For 7 crystals of three elements, the maximum atomic spin moment and maximum zone-centre phonon frequency without LO shift given below were calculated with PBE using GPAW.

```
crystal   structure  max. spin moment of an atom (μB)  max. phonon at Γ, no LO shift (cm⁻¹)
NaNiO2         C2/m                             0.738                                564.06
VPO4            I-4                             1.771                               1004.93
Fe3Co2Ni     P4/mmm                             2.806                                268.39
Mn3Zn2Al     P4/mmm                             2.902                                309.19
MnZnTe2       P-3m1                             4.048                                159.64
MnCdTe2       P-3m1                             4.159                                147.92
MnHgS2         P3m1                             4.253                                285.16
```

Among the crystals listed, VPO4 has the highest maximum zone-centre phonon frequency without LO shift, at 1004.93 cm⁻¹, and MnCdTe2 the lowest maximum zone-centre phonon frequency without LO shift, at 147.92 cm⁻¹. As the maximum zone-centre phonon frequency without LO shift increases, the maximum atomic spin moment tends to decrease. MnHgS2 has a higher maximum zone-centre phonon frequency without LO shift than MnZnTe2 (285.16 cm⁻¹ against 159.64 cm⁻¹), yet its maximum atomic spin moment is larger, at 4.253 μB against 4.048 μB. The mean maximum zone-centre phonon frequency without LO shift is 225.48 cm⁻¹ for the 4 crystals that contain manganese and 612.46 cm⁻¹ for all other crystals in the table.